Point defects in crystals that contain sulfur: change in volume per atom and distance to the site's neighbours

Each of the 10 point defects in crystals that contain sulfur in the table was calculated with PBE+D3(BJ) in the unnamed code, and the columns give the change in volume per atom and distance to the site's neighbours that came out.

```
crystal     crystal structure                                                                defect  change in volume (%)  mean distance to neighbours (Å)
NbSn2Se2S4               P3m1                                            Sb-doped, cell of 36 atoms                 0.432                             2.93
W4SeS7                   P3m1                                                              3.57% Cl                 0.003                             2.52
In4TeSeS2                P3m1  Sb-doped, −1.5% biaxial strain in the (0001) plane, cell of 32 atoms                 0.460                             2.83
In4Te2SeS                P3m1                                            Br-doped, cell of 32 atoms                 1.307                             2.87
Sb2S3                    R-3m                      25% Pb, −0.5% biaxial strain in the (0001) plane                -1.538                             2.87
Mo4SeS7                  P3m1                                            Sb-doped, cell of 48 atoms                 1.424                             2.65
WMoS4                   P-6m2                                                                 25% V                -1.144                             2.34
BiSb3Te3S3                R3m                                                               16.7% P                -4.040                             2.68
WMoSe3S                  P3m1                                                                25% Bi                 3.453                             2.84
ScVSe2S2                 P3m1                                            As-doped, cell of 24 atoms                 0.910                             2.50
```

Sorted from the largest change in volume per atom to the smallest change in volume per atom, the list starts with WMoSe3S with 25% Bi at 3.453 % and ends with BiSb3Te3S3 with 16.7% P at -4.040 %. For this set of crystals there is no obvious connection between the distance to the site's neighbours and the change in volume per atom.